We consider 10 point defects in crystals that contain oxygen. For each of them, maximum atomic spin moment and maximum gap near the Fermi level were calculated with optB86b-vdW, using VASP 6.6.1. The geometries used here come from an earlier relaxation with r2SCAN.

| crystal | crystal structure | defect | max. spin moment of an atom (μB) | max. gap near the Fermi level (eV) |
|---|---|---|---|---|
| LiNbO3 | R3c | Pt-doped, cell of 70 atoms | 0.7 | 1.06 |
| GeO2 | rutile | Nb-doped, cell of 24 atoms | 0.7 | 1.96 |
| Mg2HfGeO6 | R3 | Bi-doped, cell of 40 atoms | 0.2 | 2.35 |
| YNbO4 | C2/c | Y vacancy, cell of 23 atoms | 0.4 | 2.86 |
| ZrHf3O8 | Amm2 | Hf vacancy (site 1 of 2), cell of 23 atoms | 0.6 | 3.18 |
| HfO2 | P4_2/nmc | Hf vacancy, cell of 23 atoms | 0.6 | 3.40 |
| Sr3AlO4F | I4/mcm | Cd-doped, cell of 36 atoms | 0.2 | 3.50 |
| RbReO4 | I4_1/a | W-doped, cell of 48 atoms | 0.2 | 4.01 |
| La2MgGeO6 | R-3 | Al-doped, cell of 40 atoms | 0.1 | 4.31 |
| K2PO3F | Pnma | K vacancy (7-fold site), cell of 27 atoms | 0.1 | 4.84 |

The maximum atomic spin moment and the maximum gap near the Fermi level are roughly opposed here. A larger maximum atomic spin moment generally comes with a smaller maximum gap near the Fermi level. An example against the trend is the Hf vacancy in HfO2 compared with Bi-doped Mg2HfGeO6. With 0.6 μB against 0.2 μB, the Hf vacancy in HfO2 has the larger maximum atomic spin moment. Its maximum gap near the Fermi level, however, is larger: 3.40 eV against 2.35 eV. Look at the column for the maximum gap near the Fermi level. Its largest entry, 4.84 eV, is that of the K vacancy in K2PO3F. Its smallest entry, 1.06 eV, is that of Pt-doped LiNbO3.